Using the unnamed code with r2SCAN+rVV10, we calculated the net spin moments per atom of 10 crystals of three elements. The results are tabulated here. Crystal structures were relaxed beforehand with PBEsol. Unlike the other columns, the mean atomic mass comes from the formula alone.

| crystal | structure | mean atomic mass (u) | net moment per atom (μB) |
|---|---|---|---|
| TiVO4 | P-42_1m | 27.13 | 0.167 |
| Li2MnCl4 | Cmmm | 30.09 | 0.714 |
| Li2FeCl4 | Cmmm | 30.22 | 0.571 |
| Li2CoCl4 | Cmmm | 30.66 | 0.429 |
| La2Mn2O7 | Fd-3m | 45.43 | 0.545 |
| TaCrO4 | Pmn2_1 | 49.49 | 0.500 |
| CrBiO3 | R32 | 61.79 | 0.600 |
| BiFeO3 | cubic perovskite | 62.56 | 0.750 |
| Co10NiPd5 | Pm | 73.76 | 1.360 |
| Co10NiPt5 | Pm | 101.46 | 1.384 |

A larger net spin moment per atom mostly goes with a higher mean atomic mass, though not in every case. For Li2MnCl4 and TaCrO4, the trend is reversed: 0.714 μB against 0.500 μB in net spin moment per atom, but 30.09 u against 49.49 u in mean atomic mass, so the mean atomic mass of Li2MnCl4 is lower. The largest net spin moment per atom in the table belongs to Co10NiPt5 (1.384 μB), the smallest to TiVO4 (0.167 μB). Among the 3 crystals that contain cobalt, the mean net spin moment per atom is 1.058 μB. For all others it is 0.550 μB.